This table gives 6 films that contain tin and their band gap and electron affinity. All values come from RPBE calculations run in SIESTA 5.4.2.

```
crystal         crystal structure                    film  band gap (eV)  electron affinity (eV)
Si2Sn3O10(001)                  –  8 Å, Si at the surface          0.321                    7.37
SnO2(001)                       –  8 Å, Sn at the surface          0.366                    5.80
MgSnAs2(11-20)                R3m                   8.7 Å          0.551                    4.35
GeSn(001)                    Pmma         6.3 Å, H-capped          0.550                    4.35
Hf2Sn3O10(001)                  –  8 Å, Hf at the surface          1.206                    3.66
Sn4PbTe5(110)              I4/mmm                   6.4 Å          0.826                    3.30
```

The band gap ranges from 0.321 eV for Si2Sn3O10(001) to 1.206 eV for Hf2Sn3O10(001). The table shows a tendency. The larger the electron affinity, the smaller the band gap, in most cases. Hf2Sn3O10(001) and Sn4PbTe5(110) are an exception. Hf2Sn3O10(001) has the larger electron affinity (3.66 eV against 3.30 eV). Yet its band gap is larger, at 1.206 eV against 0.826 eV.